### Crystals of space group P4/mmm: bulk modulus and Poisson's ratio

This table covers 7 crystals of space group P4/mmm. Its columns give the bulk modulus and Poisson's ratio, computed with r2SCAN using VASP.

| crystal | bulk modulus (GPa) | Poisson's ratio |
|---|---|---|
| HfNbC2 | 282.3 | 0.21 |
| TiNbAl2 | 137.7 | 0.27 |
| SrCuO2 | 123.5 | 0.26 |
| SrAuO2 | 111.4 | 0.31 |
| HfSF2 | 107.2 | 0.30 |
| SrAgO2 | 105.8 | 0.28 |
| Lu2SeS | 105.1 | 0.33 |

The bulk modulus and the Poisson's ratio tend to go opposite ways. A higher bulk modulus usually comes with a lower Poisson's ratio. There can be exceptions. Compare SrAuO2 with SrAgO2. The bulk modulus is 111.4 GPa for SrAuO2 and 105.8 GPa for SrAgO2. The Poisson's ratio is 0.31 for SrAuO2 and 0.28 for SrAgO2. So here the trend breaks, since the Poisson's ratio of SrAuO2 is higher. Take this series: SrCuO2 0.26, SrAgO2 0.28, SrAuO2 0.31. One element steps down its group. With each step the Poisson's ratio increases.